Table of Fermi velocity and lattice parameter a for crystals with the fcc structure

The following table contains calculated values: the Fermi velocity and lattice parameter a of 15 crystals with the fcc structure, obtained with MS2 in VASP.

```
crystal  mean Fermi velocity (×10⁵ m/s)  a (Å)
La                                 4.38  5.207
Cu                                11.08  3.544
Tc                                 7.11  3.841
Re                                 7.56  3.872
Pb                                14.49  4.924
Ni                                 3.64  3.461
Sb                                14.58  4.693
Ir                                 8.11  3.822
Pd                                 3.08  3.881
Ru                                 7.10  3.758
Ti                                 3.44  4.097
Zr                                 4.89  4.510
Al                                15.07  4.013
Pt                                 4.41  3.905
Au                                13.52  4.072
```

Of the crystals listed, La has the largest lattice parameter a, 5.207 Å, and Ni the smallest, 3.461 Å. For this set, the Fermi velocity and the lattice parameter a appear to be unrelated.